Crystals of space group R-3m compared by elastic constant C44, density and elastic constant C33

I run PET-MAD-S 1.6+D3(BJ) calculations in UPET for 9 crystals of space group R-3m, and the table shows the resulting elastic constant C44, density and elastic constant C33. The mean atomic mass is not a calculated result. It follows from the formula alone.

```
crystal	C44 (GPa)	density (g/cm³)	C33 (GPa)	mean atomic mass (u)
B4PN3	0.0	2.1	16	14.5
AlP	29.4	2.3	190	29.0
NaAsF4	35.5	3.9	83	29.0
ScInS2	23.8	4.1	111	56.0
BaSr3F8	33.4	4.5	114	46.0
MgI2	6.0	4.5	26	92.7
Bi2Se3	19.6	7.6	43	131.0
Bi2Te3	18.9	7.6	36	160.2
Hf3Si3N8	79.5	8.2	491	52.3
```

Of all the crystals here, Hf3Si3N8 comes out with the highest elastic constant C44 (79.5 GPa), while B4PN3 has the lowest (0.0 GPa). I see a tendency for the elastic constant C33 to be higher in crystals whose elastic constant C44 is higher. Compare NaAsF4 with AlP. The elastic constant C44 is 35.5 GPa for NaAsF4 and 29.4 GPa for AlP. The elastic constant C33 is 83 GPa and 190 GPa. So NaAsF4 has the higher elastic constant C44 and yet the lower elastic constant C33.